Results for point defects in crystals that contain cadmium: maximum atomic spin moment and gap between filled and empty levels

Listed below are 14 point defects in crystals that contain cadmium with their maximum atomic spin moment and gap between filled and empty levels. All values were calculated with HSE06 in VASP 6.6.1. Before these calculations, the structures were relaxed with PBE.

| crystal | crystal structure | defect | max. spin moment of an atom (μB) | gap between filled and empty levels (eV) |
|---|---|---|---|---|
| Mg2Cd2SeS3 | Cmmm | Sb-doped, −1% biaxial strain in the (010) plane, cell of 32 atoms | 0.3 | 0.00 |
| CsCdF3 | R-3m | Sr-doped, +3% biaxial strain in the (111) plane, cell of 40 atoms | 0.1 | 0.00 |
| CdF2 | fluorite | Cd vacancy, cell of 23 atoms | 0.2 | 0.00 |
| MgZn4CdO6 | Cm | Zn vacancy (site 2 of 4), cell of 23 atoms | 0.5 | 0.18 |
| Zn2Cd2SiGeS8 | C2/m | Sb-doped, cell of 56 atoms | 0.1 | 0.24 |
| MgZnCd2Te4 | I-4 | Cu-doped, cell of 32 atoms | 0.2 | 0.24 |
| CdSnCl6 | – | Cl-on-Sn antisite, sheet, cell of 32 atoms | 0.4 | 0.84 |
| MgZnCd4Te6 | Cm | Sb-doped, cell of 36 atoms | 0.3 | 0.96 |
| Cs6ZnCdBr10 | I-42m | Cs interstitial, cell of 37 atoms | 0.3 | 1.10 |
| Al2CdTe4 | I-4 | Al vacancy (site 1 of 2), cell of 34 atoms | 0.3 | 1.12 |
| Ga2CdO4 | spinel | Cd vacancy, cell of 27 atoms | 0.4 | 1.34 |
| ZnCdTe2 | P3m1 | Mn-doped, cell of 36 atoms | 4.5 | 1.55 |
| CdS | wurtzite | Mn-doped, cell of 36 atoms | 4.4 | 2.15 |
| ZnCd2S3 | P3m1 | Mn-doped, cell of 24 atoms | 4.5 | 2.22 |

The maximum atomic spin moment and the gap between filled and empty levels broadly rise together: the crystals with a larger maximum atomic spin moment mostly have a larger gap between filled and empty levels. An exception is seen with the Zn vacancy in MgZn4CdO6 and the Cs interstitial in Cs6ZnCdBr10: the Zn vacancy in MgZn4CdO6 has the larger maximum atomic spin moment (0.5 μB against 0.3 μB), yet its gap between filled and empty levels (0.18 eV) is smaller than that of the Cs interstitial in Cs6ZnCdBr10 (1.10 eV). Sb-doped Mg2Cd2SeS3 and Sb-doped Zn2Cd2SiGeS8 also depart from the tendency. Of the two, the larger maximum atomic spin moment belongs to Sb-doped Mg2Cd2SeS3 (0.3 μB versus 0.1 μB), whereas the gap between filled and empty levels of Sb-doped Mg2Cd2SeS3, 0.00 eV, is smaller than the 0.24 eV of Sb-doped Zn2Cd2SiGeS8.